## Computed maximum atomic spin moment and formation energy of selected crystals of space group P6_3/mmc that contain gallium

Listed here are the maximum atomic spin moment and formation energy of 16 crystals of space group P6_3/mmc that contain gallium, as obtained from PBE calculations run in VASP. One column, the mean atomic mass, comes from the formula rather than from the calculations.

```
crystal      mean atomic mass (u)  max. spin moment of an atom (μB)  formation energy (eV/atom)
GaRu3                        93.2                              0.24                        0.07
LaGaFe3Ni2                   70.5                              2.30                       -0.16
Ta2GaFe3                     99.9                              1.62                       -0.27
Lu3GaFe6Ni2                  87.3                              2.08                       -0.23
LaGa3Fe                      80.8                              1.98                       -0.45
Mn3Ga                        58.6                              1.33                        0.01
CaGa9Ni                      66.0                              0.00                       -0.24
LaGaCo5                      71.9                              1.52                       -0.09
Nb2V2GaC3                    49.2                              0.00                       -0.45
Zr2Mn3Ga                     69.5                              0.00                       -0.29
Ta3V3Ga5                     94.9                              0.00                       -0.12
YGa9Co                       70.5                              0.00                       -0.21
Sc2GaFe3                     54.5                              1.63                       -0.36
CaGa9Fe                      65.8                              0.00                       -0.19
Mn2GaCu3                     61.7                              3.69                        0.00
Ta2GaNi3                    101.3                              0.00                       -0.31
```

Sorting the crystals by formation energy does not bring the maximum atomic spin moment into any recognisable order. The mean maximum atomic spin moment is 1.93 μB for the 3 crystals that contain lanthanum and 0.81 μB for all others. Whether each of these crystals can be made is not something these calculations answer. Some of them exist only on paper.